Table of maximum shift of a host atom and outward shift of the neighbours for point defects in crystals that contain aluminium

Below are 14 point defects in crystals that contain aluminium with their maximum shift of a host atom and outward shift of the neighbours. The values come from calculations with GFN1-xTB, run in tblite 0.8.0.

```
crystal      crystal structure                                                      defect  max. shift of a host atom (Å)  mean outward shift of neighbours (Å)
AlInP2                     R3m                                Al vacancy, cell of 27 atoms                           2.21                                  -0.7
AlGa6As7                   R3m                  As vacancy (site 6 of 7), cell of 41 atoms                           0.71                                  -0.3
Al2Ga2SbAs3               Amm2                         As-on-Sb antisite, cell of 48 atoms                           0.18                                  -0.2
Al2GaAs3                    Cc                         Al-on-Ga antisite, cell of 36 atoms                           0.07                                  -0.1
Al5As2P3                   R3m            P-on-As antisite (site 2 of 2), cell of 30 atoms                           0.05                                  -0.1
Al6GaAs6P                   Cm            P-on-As antisite (site 6 of 6), cell of 28 atoms                           0.06                                  -0.1
Al3GaAs2P2                  Cm  P-on-As antisite (next to 2 Al and 2 Ga), cell of 32 atoms                           0.06                                  -0.1
Al3GaP4                  P-43m                          P-on-Ga antisite, cell of 32 atoms                           0.01                                   0.0
Al2AsP                  Pmn2_1                          As-on-P antisite, cell of 32 atoms                           0.06                                   0.1
AlGa2As3                    Pm           Ga-on-Al antisite (site 2 of 2), cell of 24 atoms                           0.06                                   0.1
GaAlP2                     R3m                         Ga-on-Al antisite, cell of 28 atoms                           0.06                                   0.1
AlGa6SbAs6                  Cm           Sb-on-Ga antisite (site 3 of 6), cell of 28 atoms                           0.44                                   0.2
Al2GaIn2P5                  Cm           In-on-Al antisite (site 1 of 2), cell of 30 atoms                           0.23                                   0.2
Al3As2P                  I-4m2          As-on-Al antisite (next to 4 As), cell of 54 atoms                           0.23                                   0.2
```

Sorting these crystals by outward shift of the neighbours gives no clear order in maximum shift of a host atom. Of these crystals, the Al vacancy in AlInP2 has the largest maximum shift of a host atom, at 2.21 Å. The P-on-Ga antisite in Al3GaP4 has the smallest maximum shift of a host atom, at 0.01 Å.